Computed density and volume per atom of crystals that contain selenium

The table below lists the density and volume per atom of 13 crystals that contain selenium. All values were calculated with rev-vdW-DF2 in CP2K.

<table>
<tr><th>crystal</th><th>structure</th><th>density (g/cm³)</th><th>volume per atom (Å³)</th></tr>
<tr><td>TaGaSe4</td><td>P2/m</td><td>6.60</td><td>23.774</td></tr>
<tr><td>Hg6TeSe2S3</td><td>P3m1</td><td>7.39</td><td>29.683</td></tr>
<tr><td>Hg2SeS</td><td>P-4m2</td><td>7.40</td><td>28.717</td></tr>
<tr><td>Sn2TeSe</td><td>P4/mmm</td><td>5.92</td><td>31.124</td></tr>
<tr><td>IrSe2</td><td>rutile</td><td>9.18</td><td>21.119</td></tr>
<tr><td>Pb2TeSe</td><td>P4/mmm</td><td>7.73</td><td>33.330</td></tr>
<tr><td>Sn4Te2SeS</td><td>P2/m</td><td>5.79</td><td>30.169</td></tr>
<tr><td>SnSe</td><td>P4/nmm</td><td>5.67</td><td>28.929</td></tr>
<tr><td>Ge4SnTe4Se</td><td>R3m</td><td>5.74</td><td>28.910</td></tr>
<tr><td>NaLiSc2Se4</td><td>P4/mmm</td><td>4.30</td><td>21.024</td></tr>
<tr><td>Cd2SeS</td><td>P4/nmm</td><td>6.31</td><td>22.084</td></tr>
<tr><td>HfSe2</td><td>CdI2 type</td><td>7.48</td><td>24.884</td></tr>
<tr><td>ZrSeS</td><td>P3m1</td><td>4.66</td><td>23.999</td></tr>
</table>

Within this set, knowing the density of a crystal says little about its volume per atom. The density of a crystal is its mean atomic mass divided by its volume per atom. With the mass in u and the volume in Å³, multiplying by 1.6605 gives the density in g/cm³. A calculation of this kind does not prove that a crystal can be made. Some of the crystals here exist only on paper.